Below are the density of states near the Fermi level and Fermi velocity of 15 crystals of space group Immm. None of these numbers are measured. They come from r2SCAN calculations done in VASP 6.6.1. The atomic positions and cell shapes were taken from a prior PBEsol relaxation.

```
crystal  DOS within 0.2 eV of the Fermi level (states/eV per atom)  mean Fermi velocity (×10⁵ m/s)
InBi                                                          0.40                           12.47
TiGe2                                                         0.50                            6.17
TiTaSi2                                                       0.43                            5.93
TaPd2                                                         0.56                            5.49
Fe3Co                                                         0.33                            5.49
Al2Ni                                                         0.26                            7.61
Ni2Pt                                                         1.14                            3.22
MnFe2Co                                                       0.76                            3.38
TiVSi2                                                        0.56                            4.58
Ta2WMo                                                        0.70                            5.98
GaBSbAs                                                       0.39                            9.74
NbPd2                                                         0.57                            5.98
VPd2                                                          0.79                            4.24
TaNbSi2                                                       0.44                            8.06
NiRh2                                                         1.58                            2.87
```

Looking at the density of states near the Fermi level, the range runs from 0.26 states/eV per atom for Al2Ni up to 1.58 states/eV per atom for NiRh2. In most cases, a crystal whose density of states near the Fermi level is higher has a Fermi velocity that is lower. An example that does not fit is TiGe2 against Fe3Co: 0.50 states/eV per atom against 0.33 states/eV per atom in density of states near the Fermi level, but 6.17 ×10⁵ m/s against 5.49 ×10⁵ m/s in Fermi velocity, so the Fermi velocity of TiGe2 is higher. In VPd2 0.79 states/eV per atom, NbPd2 0.57 states/eV per atom, TaPd2 0.56 states/eV per atom, where only one element moves down its group, the density of states near the Fermi level goes down at each step. The 3 crystals that contain nickel have a mean density of states near the Fermi level of 0.99 states/eV per atom, while the rest average 0.54 states/eV per atom.